Films with (001) faces: band gap and ionisation energy

The table below gives the band gap and ionisation energy of 12 films with (001) faces, calculated with PBEsol in GPAW 26.7.0. The structures used had previously been relaxed with r2SCAN.

\begin{tabular}{lrrrr}
\hline
crystal & crystal structure & film & band gap (eV) & ionisation energy (eV) \\
\hline
PtSbAs(001) & P2\_13 & 6.2 Å & 0.304 & 4.9 \\
Ag2CO3(001) & P2\_1/m & 14.8 Å & 0.750 & 6.2 \\
MgZnO2(001) & – & 8 Å, Zn at the surface & 1.361 & 5.0 \\
InCl(001) & Cmcm & 11.2 Å & 1.739 & 5.0 \\
AgReO4(001) & I4\_1/a & 8.7 Å & 1.831 & 7.1 \\
HfSnO4(001) & P2\_1/m & 13.6 Å & 2.086 & 6.8 \\
GeO2(001) & P4\_12\_12 & 9.0 Å & 2.298 & 7.7 \\
SiGeO4(001) & P2/c & 7.0 Å & 2.800 & 7.0 \\
NaBiF6(001) & Fm-3m & 13.0 Å & 2.801 & 9.6 \\
BaGeO3(001) & P2\_12\_12\_1 & 12.8 Å & 3.409 & 5.1 \\
NaReO4(001) & I4\_1/a & 8.7 Å & 3.529 & 8.1 \\
SiO2(001) & P4\_12\_12 & 5.3 Å & 3.728 & 7.7 \\
\hline
\end{tabular}

The band gap ranges from 0.304 eV for PtSbAs(001) to 3.728 eV for SiO2(001). On the whole, a larger band gap goes with a higher ionisation energy. The tendency does not hold for BaGeO3(001) and AgReO4(001). Here the crystal with the larger band gap, BaGeO3(001) (3.409 eV against 1.831 eV), has the lower ionisation energy (5.1 eV against 7.1 eV). Although their band gaps are almost equal, at 2.800 eV and 2.801 eV, SiGeO4(001) and NaBiF6(001) differ clearly in ionisation energy: 7.0 eV against 9.6 eV.